The following table gives the densities of states near the Fermi level for 12 crystals of three elements. These values come from BLYP calculations carried out in Quantum ESPRESSO 7.5. The calculations start from structures previously relaxed with PBEsol. The mean atomic mass follows from the formula alone and does not depend on the calculations.

```
crystal   structure  mean atomic mass (u)  DOS within 0.2 eV of the Fermi level (states/eV per atom)
ZrTiIr4       F-43m                 151.3                                                       1.11
GaIr3Ge2     P6/mmm                 131.9                                                       0.46
Nb2W2Mo3        R3m                 120.2                                                       0.82
In2AgSn2       Fmm2                 115.0                                                       0.47
NiPdSn2      Pmn2_1                 100.6                                                       0.28
Ga2SbAs         R3m                  84.0                                                       0.03
LaMnSi       P4/nmm                  74.0                                                       0.81
MnGa2Ru      P4/mmm                  73.9                                                       0.55
ZrNbN2       P4/mmm                  53.0                                                       0.46
Ni2RuSi6      P-3m1                  43.0                                                       0.25
Fe2MoB4        Immm                  35.8                                                       0.54
Fe3CoB4          Pm                  33.7                                                       0.70
```

The mean atomic mass and the density of states near the Fermi level show no clear relation in this set. Averaged over the 3 crystals that contain gallium, the density of states near the Fermi level is 0.35 states/eV per atom, against 0.60 states/eV per atom for the other crystals.